Survey of crystals that contain molybdenum with respect to volume per atom, Fermi velocity and density

Listed below are 19 crystals that contain molybdenum together with their volume per atom, Fermi velocity and density. Each value is the result of an LDA calculation performed in SIESTA.

```
crystal    structure  volume per atom (Å³)  mean Fermi velocity (×10⁵ m/s)  density (g/cm³)
TaWMo           Fmm2                15.839                            8.25            16.10
WMo2            Fmmm                15.274                            7.54            13.62
WMo             Cmme                15.332                            7.51            15.15
TaMo3           Cmmm                15.601                            7.34            12.47
WMo3            P2/m                15.242                            7.26            12.85
AlMo            Cmmm                14.674                            6.40             6.96
CuMo3     Cu3Au type                14.040                            6.32            10.39
AlMo            R-3m                15.033                            6.09             6.79
TiMoN           P3m1                11.787                            5.03             7.41
TiMo3           Cmmm                15.144                            4.69             9.20
Mo2GeC         P-6m2                12.558                            4.49             9.14
W3Mo      Cu3Au type                15.582                            4.31            17.25
Mo2N            R-3m                11.617                            4.21             9.81
MoN      zinc blende                12.075                            4.09             7.56
TiMoN            R3m                11.775                            3.80             7.42
PtMo            Pmma                14.645                            3.80            16.50
ZrMoN2         P-3m1                10.731                            3.65             8.32
CoMo2       fluorite                14.905                            3.43             9.31
TiMoC            R3m                12.236                            2.68             7.05
```

At the two ends of the range in Fermi velocity are TiMoC, with 2.68 ×10⁵ m/s, and TaWMo, with 8.25 ×10⁵ m/s. Crystals with a larger volume per atom tend to have a higher Fermi velocity as well, although the relation is not strict. Not every pair follows the trend, however. CoMo2 has a larger volume per atom than TiMoN (P3m1), with 14.905 Å³ compared with 11.787 Å³, but its Fermi velocity of 3.43 ×10⁵ m/s is lower than the 5.03 ×10⁵ m/s of TiMoN (P3m1). Another exception is found for W3Mo and AlMo (Cmmm). Although W3Mo has the larger volume per atom, at 15.582 Å³ against 14.674 Å³, its Fermi velocity of 4.31 ×10⁵ m/s is lower than the 6.40 ×10⁵ m/s obtained for AlMo (Cmmm). LDA usually gives volumes slightly smaller than measured, and therefore densities that are slightly too high.